**Crystals of space group P3m1: elastic constant C11, minimum optical phonon frequency, elastic constant C12 and density**

Here we have 6 crystals of space group P3m1. For each one, the elastic constant C11, minimum optical phonon frequency, elastic constant C12 and density were calculated with PBEsol in SIESTA.

```
crystal      C11 (GPa)  min. optical phonon at Γ (cm⁻¹)  C12 (GPa)  density (g/cm³)
ZnSiN2          323.20                              165     129.11             4.82
Si2Ge3Sn3       108.78                               36      37.93             4.89
CaZn2SbAs       110.51                               71      37.11             5.38
MgSnPbS3        103.52                               60      39.93             5.42
ZnCd3Te2Se2      63.66                               20      39.64             5.66
ZnHg2S3          95.42                               23      61.41             6.79
```

ZnHg2S3 has the highest density here, 6.79 g/cm³. ZnSiN2 has the lowest, 4.82 g/cm³. Put the density next to the elastic constant C11. Where the density is higher, the elastic constant C11 is mostly lower.

Not every pair follows this. For CaZn2SbAs, the density is 5.38 g/cm³, above the 4.89 g/cm³ of Si2Ge3Sn3. But the elastic constant C11 of CaZn2SbAs is 110.51 GPa, which is higher than the 108.78 GPa of Si2Ge3Sn3. Take ZnSiN2 and Si2Ge3Sn3. The density barely differs, 4.82 g/cm³ versus 4.89 g/cm³. The elastic constant C11 does differ, 323.20 GPa versus 108.78 GPa.